We calculate volume per atom and density for 11 crystals that contain molybdenum with PBEsol, running VASP 6.6.1, and list the results below. The mean atomic mass follows from the formula of each crystal and is no output of the calculations.

| crystal | structure | volume per atom (Å³) | density (g/cm³) | mean atomic mass (u) |
|---|---|---|---|---|
| MoN2 | P4/mbm | 8.4 | 8.2 | 41.3 |
| Mo2C | Pbcn | 12.2 | 9.2 | 68.0 |
| BaMoO3 | cubic perovskite | 13.0 | 7.2 | 56.3 |
| NiPdIrWMo | Cm | 14.2 | 14.9 | 127.4 |
| MoS | rock salt | 14.7 | 7.2 | 64.0 |
| MoSe | CsCl type | 15.0 | 9.7 | 87.5 |
| MoS2 | fluorite | 16.3 | 5.4 | 53.4 |
| MgMo | R-3m | 16.8 | 6.0 | 60.1 |
| MoS2 | C2/m | 17.6 | 5.0 | 53.4 |
| MoS2 | P6_3/mmc | 17.9 | 5.0 | 53.4 |
| MoS | zinc blende | 18.4 | 5.8 | 64.0 |

Mean density: 5.7 g/cm³ for the 5 crystals that contain sulfur, 9.2 g/cm³ for all others. We see a general tendency for a larger volume per atom to go with a lower density. Not every pair follows the pattern. For NiPdIrWMo and MoN2, the volumes per atom are 14.2 Å³ and 8.4 Å³, so NiPdIrWMo has the larger volume per atom, yet the densities are 14.9 g/cm³ and 8.2 g/cm³, and the density of NiPdIrWMo is the higher one. NiPdIrWMo has more volume per atom than MoN2 and still comes out denser. Its atoms weigh 127.4 u on average, against 41.3 u in MoN2. Since density is mean atomic mass over volume per atom, this difference in mass decides the comparison.